We calculated the volume per atom and formation energy of 14 crystals that contain molybdenum. The calculations used mBEEF and were run in VASP.

\begin{tabular}{lrr}
\hline
crystal & volume per atom (Å³) & formation energy (eV/atom) \\
\hline
Zr2TiMoN2 (Amm2) & 13.9 & -1.087 \\
Mo3B2 (P4/mbm) & 11.2 & -0.323 \\
Ti3NbMo4 (P4/mmm) & 15.7 & -0.057 \\
NbMo3 (Immm) & 15.9 & -0.092 \\
Ni2Mo (Immm) & 11.9 & -0.053 \\
Al2Mo3 (P4/mbm) & 15.0 & 0.005 \\
NbAl3Mo4 (P4/mmm) & 15.5 & -0.085 \\
Ta3Mo2 (I4/mmm) & 16.4 & -0.178 \\
NbVMo2 (P4/mmm) & 15.3 & -0.109 \\
VNi4Mo (Pmmm) & 11.5 & -0.152 \\
Mo3C2 (P4/mbm) & 10.8 & 0.327 \\
Nb4MoC2N3 (P-6m2) & 10.7 & -0.799 \\
Nb3Al2Mo3 (R32) & 15.9 & -0.250 \\
NbWMo2 (F-43m) & 15.8 & -0.079 \\
\hline
\end{tabular}

No clear link between the formation energy and the volume per atom appears in these results. Mo3C2 has the highest formation energy in the table, 0.327 eV/atom. Zr2TiMoN2 has the lowest, -1.087 eV/atom.